**Calculated density and lattice parameter a of crystals of space group P-3m1**

The following table presents calculated values of the density and lattice parameter a for 6 crystals of space group P-3m1. The calculations were performed in SIESTA with revPBE+D3(BJ). The column for the mean atomic mass is derived from the formula of each crystal rather than from the calculations.

```
crystal	mean atomic mass (u)	density (g/cm³)	a (Å)
Al2SeS	41.2	3.1	3.6232
CaZn2As2	64.1	5.3	4.1314
Mg2ZnO3	27.0	4.7	3.0019
Ga2SeS	62.6	4.5	3.6955
In2SeS	85.2	5.1	3.9700
Mg3Bi2	98.2	6.0	4.6274
```

In most cases, a higher mean atomic mass is accompanied by a larger lattice parameter a. The tendency does not hold for In2SeS and CaZn2As2. The mean atomic mass is 85.2 u for In2SeS and 64.1 u for CaZn2As2, but the lattice parameter a of In2SeS, 3.9700 Å, is smaller than the 4.1314 Å of CaZn2As2. Of the crystals in the table, Mg3Bi2 has the largest lattice parameter a (4.6274 Å) and Mg2ZnO3 the smallest (3.0019 Å).